# Calculated formation energy, band gap and lattice parameter a of crystals of space group I4mm that contain oxygen

For 11 crystals of space group I4mm that contain oxygen, we calculated the formation energy, band gap and lattice parameter a with vdW-DF-cx, using SIESTA 5.4.2, and the results are collected in the table below.

| crystal | formation energy (eV/atom) | band gap (eV) | a (Å) |
|---|---|---|---|
| InBiSO2 | -1.055 | 0.2 | 3.77 |
| KLuIrO4 | -1.940 | 0.0 | 3.86 |
| KLaIrO4 | -2.083 | 0.0 | 3.91 |
| WSiO5 | -2.254 | 1.5 | 4.96 |
| WMoO5 | -1.983 | 0.0 | 5.26 |
| NbWO5 | -2.344 | 0.0 | 5.28 |
| HfWO5 | -2.699 | 1.4 | 5.31 |
| ZrTiPb2O6 | -2.715 | 2.3 | 5.69 |
| La3YI4O4 | -3.097 | 3.3 | 5.79 |
| ZrNbPb2O6 | -2.514 | 0.0 | 5.81 |
| ZrSnPb2O6 | -2.189 | 2.4 | 5.85 |

As a rule, though not without exceptions, a larger lattice parameter a goes along with a lower formation energy in this set. Compare ZrSnPb2O6 with HfWO5. The lattice parameter a is larger for ZrSnPb2O6 (5.85 Å against 5.31 Å), but the formation energy of ZrSnPb2O6 is higher (-2.189 eV/atom against -2.699 eV/atom). With an almost equal lattice parameter a, 5.79 Å for La3YI4O4 and 5.85 Å for ZrSnPb2O6, the two crystals still differ clearly in their formation energy: -3.097 eV/atom against -2.189 eV/atom.